## Comparing Poisson's ratio, Young's modulus, elastic constant C44 and longitudinal speed of sound across crystals that contain arsenic

We used SIESTA 5.4.2 with PW91 to calculate the Poisson's ratio, Young's modulus, elastic constant C44 and longitudinal speed of sound of 8 crystals that contain arsenic. The table shows what came out.

```
crystal             Poisson's ratio  Young's modulus (GPa)  C44 (GPa)  longitudinal speed of sound (km/s)
MgCdAsCl (P-6m2)              0.340                  42.31         18                               4.100
KMgAs (P4/nmm)                0.221                  45.00         14                               4.301
Ca3GeAs (Pm-3m)               0.256                  48.51         13                               4.677
InAs (zinc blende)            0.284                  63.95         33                               3.964
AlIn2SbAs2 (I-4m2)            0.278                  65.65         32                               4.120
Li3As (Fm-3m)                 0.173                  72.34         51                               5.360
MgSiAs2 (I-42d)               0.293                  73.45         41                               5.316
Al3As2N (I-4m2)               0.269                 121.04         56                               6.413
```

Most of the time, the crystals whose Young's modulus is higher are also the ones whose elastic constant C44 is higher. Ca3GeAs and MgCdAsCl depart from this pattern. The Young's modulus is higher for Ca3GeAs (48.51 GPa) than for MgCdAsCl (42.31 GPa), yet the elastic constant C44 of Ca3GeAs, at 13 GPa, is lower than the 18 GPa found for MgCdAsCl. Looking at the elastic constant C44, the two ends are Al3As2N (56 GPa) and Ca3GeAs (13 GPa).